The data cover 15 crystals of space group R-3m. For each one the table gives the Debye temperature and volume per atom. We calculated them with PET-OMat-S, using UPET.

| crystal | elastic Debye temperature (K) | volume per atom (Å³) |
|---|---|---|
| SrSnSe2 | 239 | 30.03 |
| MoSn3S8 | 265 | 24.33 |
| Sr2PdPt3 | 236 | 20.46 |
| Zn2Cr3AlS8 | 408 | 18.09 |
| Zr2Rh3Mo | 349 | 17.02 |
| Sc4C3 | 472 | 16.10 |
| ZrFe6Ge4 | 384 | 13.55 |
| AlNiCu2 | 391 | 12.31 |
| Zr2Hf2CN3 | 543 | 12.15 |
| Co2NiIr | 436 | 12.11 |
| Zr2Hf3N5 | 504 | 11.85 |
| Sc4InN5 | 713 | 11.83 |
| CuPdO2 | 346 | 11.43 |
| Nb5CN4 | 540 | 11.17 |
| ZrMoN2 | 458 | 11.02 |

In most cases, the volume per atom is smaller where the Debye temperature is higher. This is a tendency, not a rule. The trend does not hold for Sc4C3 and CuPdO2. Debye temperature: 472 K for Sc4C3, 346 K for CuPdO2. Volume per atom: 16.10 Å³ for Sc4C3, 11.43 Å³ for CuPdO2. So Sc4C3 has the higher Debye temperature, but its volume per atom is larger. Mean volume per atom: 11.60 Å³ for the 5 crystals that contain nitrogen, 17.54 Å³ for the others.